### Electron affinity, band gap and ionisation energy in a set of films with (010) faces

For 8 films with (010) faces, the electron affinity, band gap and ionisation energy were calculated with r2SCAN, using VASP 6.6.1, and the results are collected in the following table. The calculations use structures that had previously been relaxed with PBEsol.

| crystal | crystal structure | film | electron affinity (eV) | band gap (eV) | ionisation energy (eV) |
|---|---|---|---|---|---|
| Cu2GeSe3(010) | Cc | 17.6 Å | 4.78 | 0.21 | 4.99 |
| PdPtSe4(010) | P2_1/c | 11.8 Å | 4.45 | 0.25 | 4.71 |
| K2PdO2(010) | Immm | 7.9 Å | 1.89 | 0.30 | 2.19 |
| Y2Sc3N5(010) | Immm | 4.7 Å | 2.21 | 0.93 | 3.14 |
| Ga2AsP(010) | Cm | 11.7 Å | 3.88 | 1.54 | 5.42 |
| Al2AsP(010) | Pmc2_1 | 6.8 Å | 3.91 | 1.68 | 5.59 |
| Mg2ZnHg2Te5(010) | Cm | 6.8 Å | 3.64 | 1.82 | 5.46 |
| BaCSNCl(010) | P2_1/m | 4.6 Å | 2.10 | 4.61 | 6.71 |

- As the ionisation energy increases, the band gap mostly increases too.
- Compare Cu2GeSe3(010) with K2PdO2(010). The ionisation energy is higher for Cu2GeSe3(010) (4.99 eV, against 2.19 eV), while the band gap of Cu2GeSe3(010) is smaller (0.21 eV, against 0.30 eV).
- The band gap ranges from 0.21 eV for Cu2GeSe3(010) to 4.61 eV for BaCSNCl(010).